Volume per atom and density across crystals of the CsCl type

Calculated volume per atom and density for 6 crystals of the CsCl type. Method: PBE0. Code: the unnamed code. Mean atomic mass is not a calculated result. It follows from the formula.

```
crystal  mean atomic mass (u)  volume per atom (Å³)  density (g/cm³)
ZnCu                    64.46                 13.08             8.18
AlRh                    64.95                 13.09             8.24
AlRu                    64.03                 13.21             8.05
SnO                     67.35                 14.82             7.55
InPd                   110.62                 17.51            10.49
CaSe                    59.52                 24.01             4.12
```

Mean atomic mass and density tend to rise together here. There are exceptions. SnO is an exception with respect to ZnCu. Its mean atomic mass is higher (67.35 u against 64.46 u), but its density is lower (7.55 g/cm³ against 8.18 g/cm³). The atoms of SnO take up more room than those of ZnCu: 14.82 Å³ against 13.08 Å³ per atom. That is why SnO is less dense even with heavier atoms. Density is mean atomic mass over volume per atom. InPd has the highest density in the table, 10.49 g/cm³. CaSe has the lowest, 4.12 g/cm³.